The table lists the change in volume per atom and maximum atomic spin moment of 8 lutetium-doped crystals that contain oxygen, calculated with r2SCAN in the unnamed plane-wave code.

| crystal | crystal structure | defect | change in volume (%) | max. spin moment of an atom (μB) |
|---|---|---|---|---|
| Ba3MoO6 | C2/m | Lu-doped, cell of 40 atoms | -2.78 | 0.293 |
| MgO2 | Pa-3 | Lu-doped, cell of 48 atoms | 2.50 | 0.077 |
| Sr3V2O8 | R-3m | Lu-doped, cell of 26 atoms | -2.44 | 0.730 |
| MoO3 | P2_1/c | Lu-doped, cell of 32 atoms | 6.15 | 0.821 |
| LiNbO3 | R3c | Lu-doped, cell of 40 atoms | 2.52 | 0.737 |
| VO2 | P4_2/mnm | Lu-doped, cell of 24 atoms | 4.64 | 0.939 |
| TiO2 | I4_1/amd | Lu-doped, cell of 30 atoms | 3.75 | 0.158 |
| WO3 | P4/ncc | Lu-doped, cell of 32 atoms | 7.44 | 1.177 |

Crystals with a larger maximum atomic spin moment tend to have a larger change in volume per atom. For Lu-doped Ba3MoO6 and Lu-doped MgO2 the trend does not hold: Lu-doped Ba3MoO6 has the larger maximum atomic spin moment (0.293 μB, 0.077 μB for Lu-doped MgO2), and its change in volume per atom of -2.78 % is smaller than the 2.50 % of Lu-doped MgO2. A second exception is Lu-doped Sr3V2O8 against Lu-doped TiO2: the maximum atomic spin moment of Lu-doped Sr3V2O8 is larger (0.730 μB against 0.158 μB), yet its change in volume per atom is smaller (-2.44 % against 3.75 %). Despite similar maximum atomic spin moment (0.730 μB for Lu-doped Sr3V2O8, 0.737 μB for Lu-doped LiNbO3), the change in volume per atom differs markedly: -2.44 % against 2.52 %.